Calculations with LDA in VASP gave the minimum optical phonon frequency, formation energy and band gap of the 8 crystals of space group Cc shown below. Unlike the other columns, the mean atomic mass requires no calculation, only the formula.

```
crystal   min. optical phonon at Γ (cm⁻¹)  formation energy (eV/atom)  band gap (eV)  mean atomic mass (u)
CaSeS                                  69                     -1.4079            0.7                  50.4
SrSeS                                  68                     -1.4570            0.8                  66.2
BaSeS                                  58                     -1.4582            0.9                  82.8
ZnCdSb3I                               32                     -0.1944            0.9                 111.7
Ga2BP3                                 99                     -0.3261            1.0                  40.5
TiSiN2O                               141                     -1.9934            2.5                  24.0
Li2TeO3                                68                     -1.8570            2.6                  31.6
HfSiN2O                               108                     -2.1553            3.6                  50.1
```

Of all entries, TiSiN2O has the highest minimum optical phonon frequency, at 141 cm⁻¹. ZnCdSb3I has the lowest, at 32 cm⁻¹. The mean atomic mass and the minimum optical phonon frequency broadly move in opposite directions across the table. Compare HfSiN2O and Li2TeO3. The mean atomic mass is higher for HfSiN2O (50.1 u) than for Li2TeO3 (31.6 u), while the minimum optical phonon frequency is higher for HfSiN2O (108 cm⁻¹) than for Li2TeO3 (68 cm⁻¹).